**Table of density of states near the Fermi level and defect formation energy for point defects in crystals that contain tungsten**

For 10 point defects in crystals that contain tungsten, the density of states near the Fermi level and defect formation energy given here come from PBE+D3(BJ) calculations run in GPAW.

```json
[
  {"crystal": "TiWMo2Se8", "crystal structure": "P-6m2", "defect": "Se vacancy (site 4 of 4), cell of 35 atoms", "DOS within 0.4 eV of the Fermi level (states/eV per atom)": 0.21, "defect formation energy (eV)": 3.38},
  {"crystal": "TaWS4", "crystal structure": "P-3m1", "defect": "S vacancy (site 1 of 4), cell of 35 atoms", "DOS within 0.4 eV of the Fermi level (states/eV per atom)": 0.28, "defect formation energy (eV)": 3.24},
  {"crystal": "WMoTe4", "crystal structure": "P2_1/m", "defect": "Te vacancy (site 2 of 4), cell of 23 atoms", "DOS within 0.4 eV of the Fermi level (states/eV per atom)": 0.39, "defect formation energy (eV)": 2.60},
  {"crystal": "TaNbW2Se8", "crystal structure": "P-6m2", "defect": "Se vacancy (site 4 of 4), cell of 35 atoms", "DOS within 0.4 eV of the Fermi level (states/eV per atom)": 0.42, "defect formation energy (eV)": 3.11},
  {"crystal": "NbW3S8", "crystal structure": "Pmm2", "defect": "W vacancy (site 3 of 3), cell of 23 atoms", "DOS within 0.4 eV of the Fermi level (states/eV per atom)": 0.56, "defect formation energy (eV)": 6.44},
  {"crystal": "W3MoTe8", "crystal structure": "Pm", "defect": "W vacancy (site 1 of 3), cell of 23 atoms", "DOS within 0.4 eV of the Fermi level (states/eV per atom)": 0.47, "defect formation energy (eV)": 1.83},
  {"crystal": "TaWSe2S2", "crystal structure": "P-6m2", "defect": "W-on-Ta antisite, cell of 24 atoms", "DOS within 0.4 eV of the Fermi level (states/eV per atom)": 0.31, "defect formation energy (eV)": 0.56},
  {"crystal": "NbW3SeS7", "crystal structure": "Pm", "defect": "S vacancy (site 1 of 7), cell of 23 atoms", "DOS within 0.4 eV of the Fermi level (states/eV per atom)": 0.25, "defect formation energy (eV)": 3.42},
  {"crystal": "NbWSeS3", "crystal structure": "P3m1", "defect": "O interstitial, cell of 25 atoms", "DOS within 0.4 eV of the Fermi level (states/eV per atom)": 0.23, "defect formation energy (eV)": -0.23},
  {"crystal": "WTeS", "crystal structure": "P3m1", "defect": "Te interstitial, cell of 37 atoms", "DOS within 0.4 eV of the Fermi level (states/eV per atom)": 0.09, "defect formation energy (eV)": 2.17}
]
```

Knowing the defect formation energy of a crystal here says little about its density of states near the Fermi level. Defect energies are given for neutral defects, with atoms exchanged with the pure elements.